We calculated the change in volume per atom, distance to the site's neighbours and density of states near the Fermi level of 17 point defects in crystals that contain zirconium with r2SCAN+rVV10, using the unnamed plane-wave code. The table shows the results.

```
crystal	crystal structure	defect	change in volume (%)	mean distance to neighbours (Å)	DOS within 0.4 eV of the Fermi level (states/eV per atom)
ZrTa2C3	P-3m1	V-doped, cell of 24 atoms	-2.4	2.2377	0.33
ZrHfH4	Imma	Ta-doped, cell of 24 atoms	-2.3	1.9711	0.24
Zr3C2	R-3c	25% N	-1.7	2.3058	0.59
ZrRu	CsCl type	Mn-doped, cell of 32 atoms	-1.1	2.8267	0.28
Zr5Al2C3	R-3m	N-doped, cell of 30 atoms	-0.7	2.3045	0.29
Zr2TiWTe8	P-1	Ta-doped, cell of 36 atoms	-0.4	2.8227	0.47
Zr6In2Co	P-62m	16.7% Mg	-0.1	3.1162	1.08
Zr2NbMoN4	Pmm2	Ta-doped, cell of 32 atoms	-0.1	2.2278	0.37
ZrNi2Si2	I4/mmm	Co-doped, cell of 25 atoms	0.0	2.2495	0.52
Zr2Fe	I4/mcm	Mn-doped, cell of 24 atoms	0.2	2.7315	1.00
ZrMoSe4	P-6m2	Sb-doped, cell of 24 atoms	0.5	3.0330	0.29
ZrAg5	P4/mmm	Mg-doped, cell of 24 atoms	0.5	2.9782	0.48
Zr2Ti3N5	R-3m	20% O	0.8	2.2243	0.44
ZrN	rock salt	B-doped, cell of 32 atoms	1.2	2.2978	0.31
ZrHf2Ta3N6	P3m1	P-doped, cell of 48 atoms	2.2	2.3668	0.28
Zr2Hf2TiN5	R3m	Pb-doped, cell of 40 atoms	2.4	2.4343	0.30
ZrTiSi2	P2_1/m	25% Al	3.3	2.6991	0.43
```

The highest density of states near the Fermi level belongs to Zr6In2Co with 16.7% Mg, at 1.08 states/eV per atom, while Ta-doped ZrHfH4 has the lowest, at 0.24 states/eV per atom. For these crystals, knowing the density of states near the Fermi level says little about the distance to the site's neighbours. Taking the 3 crystals that contain hafnium separately, their mean density of states near the Fermi level is 0.27 states/eV per atom, compared with 0.49 states/eV per atom for the remaining crystals.